I calculated the distance to the site's neighbours and change in volume per atom of 9 point defects in crystals that contain selenium with PBE+D3, using CP2K, and collected the results in the table below.

| crystal | crystal structure | defect | mean distance to neighbours (Å) | change in volume (%) |
|---|---|---|---|---|
| GaSbTeSe2 | R3m | Bi-doped, cell of 35 atoms | 3.03 | 0.207 |
| In2SeS2 | Cc | 12.5% Br | 3.02 | 3.853 |
| GaInTeSe | R3m | 14.3% Pb | 3.01 | 2.038 |
| Sn2TeSe2S | P3m1 | Sb-doped, −1% biaxial strain in the (0001) plane, cell of 24 atoms | 3.01 | 0.124 |
| BiSbTe2Se | R3m | 14.3% Ge | 3.00 | -1.134 |
| Cd2SeS | R-3m | Cl-doped, cell of 28 atoms | 2.91 | 1.123 |
| CdHgTeSe | R3m | In-doped, cell of 28 atoms | 2.77 | 0.975 |
| Sn2SeS3 | R-3m | 25% Sb | 2.67 | 0.370 |
| Cu3AsSe4 | I-42m | 16.7% Zn | 2.47 | 2.144 |

In this table I see no clear relation between the change in volume per atom and the distance to the site's neighbours. The change in volume per atom is largest for In2SeS2 with 12.5% Br, at 3.853 %, and smallest for BiSbTe2Se with 14.3% Ge, at -1.134 %. For the 5 crystals that contain tellurium, the change in volume per atom averages 0.442 %, against 1.873 % for the remaining ones.